A table of density, lattice parameter a and density of states near the Fermi level for crystals of space group Pm-3m that contain boron

This table lists the density, lattice parameter a and density of states near the Fermi level of 6 crystals of space group Pm-3m that contain boron. All values were calculated with PBE in CP2K 2026.2.

| crystal | density (g/cm³) | a (Å) | DOS within 0.2 eV of the Fermi level (states/eV per atom) |
|---|---|---|---|
| LaRh3B | 9.6 | 4.300 | 0.8 |
| YRh3B | 9.1 | 4.211 | 0.7 |
| AlFe3B | 6.1 | 3.818 | 0.7 |
| ScRh3B | 8.6 | 4.128 | 0.7 |
| LuRh3B | 11.2 | 4.181 | 0.7 |
| La3AlB | 5.0 | 5.326 | 1.0 |

For La3AlB the lattice parameter a is 5.326 Å. No crystal in the table goes above that. For AlFe3B it is 3.818 Å, and none goes below. Now compare lattice parameter a and density of states near the Fermi level. Crystals with a larger lattice parameter a mostly have a higher density of states near the Fermi level as well. This is a tendency, not a strict rule.